With HSE06 in VASP, the electron affinity, ionisation energy and minimum direct gap were calculated for 9 sheets that contain germanium. The results are listed in the table. A separate method, rev-vdW-DF2, was used earlier to relax the structures.

```
crystal                        form  electron affinity (eV)  ionisation energy (eV)  minimum direct gap (eV)
GeSe                       4 layers                    3.52                    4.85                      1.4
La2GeI2                    3 layers                    4.36                    5.08                      0.8
GeS                        2 layers                    3.19                    5.33                      2.2
Ge2BiSbSe5  turned 180°, Se over Sb                    4.65                    5.34                      0.7
GeC                        2 layers                    3.53                    5.35                      1.8
GePbPBr                single layer                    4.29                    5.52                      1.5
Sc2Ge2Se5                  2 layers                    4.73                    6.00                      1.3
GeSnS3                 single layer                    3.50                    6.10                      2.6
Sc2Ge2S5               single layer                    4.81                    6.29                      1.5
```

When the crystals are compared, a larger minimum direct gap is usually matched by a smaller electron affinity. Sc2Ge2S5 is an exception. Its minimum direct gap is larger than that of La2GeI2 (1.5 eV against 0.8 eV). Yet its electron affinity, 4.81 eV, is larger than that of La2GeI2, 4.36 eV. Of all entries, the electron affinity of Sc2Ge2S5 is largest (4.81 eV). That of GeS is smallest (3.19 eV).